# A table of calculated volume per atom and density for crystals of space group P3_121

For 12 crystals of space group P3_121, the volume per atom and density were computed at the PBE level with the unnamed plane-wave code. The values are given in the table. The mean atomic mass in the table was obtained directly from the formula and not from the calculations.

| crystal | volume per atom (Å³) | mean atomic mass (u) | density (g/cm³) |
|---|---|---|---|
| Mg2Cl | 24.5 | 28.0 | 1.90 |
| NaP2 | 23.6 | 28.3 | 1.99 |
| CO2 | 7.4 | 14.7 | 3.31 |
| Be2Ge | 13.4 | 30.2 | 3.74 |
| InSb | 32.6 | 118.3 | 6.02 |
| CdTe | 32.4 | 120.0 | 6.15 |
| PtSiGe3 | 18.8 | 88.2 | 7.80 |
| HgTe | 33.6 | 164.1 | 8.12 |
| HgO | 18.9 | 108.3 | 9.52 |
| Hf | 22.4 | 178.5 | 13.26 |
| Ta | 18.3 | 180.9 | 16.45 |
| Os | 14.3 | 190.2 | 22.01 |

- Of the crystals listed, Os had the highest density (22.01 g/cm³) and Mg2Cl the lowest (1.90 g/cm³).
- Across the table, the density and the mean atomic mass mostly increased together.
- One deviation concerned PtSiGe3 and InSb. Although PtSiGe3 had the higher density, with 7.80 g/cm³ against 6.02 g/cm³, its mean atomic mass (88.2 u) was lower than that of InSb (118.3 u).
- The lower density of InSb compared with PtSiGe3, despite its heavier atoms, followed from its larger volume per atom, 32.6 Å³ against 18.8 Å³. Density equals mean atomic mass over volume per atom, so the larger volume more than offset the heavier atoms.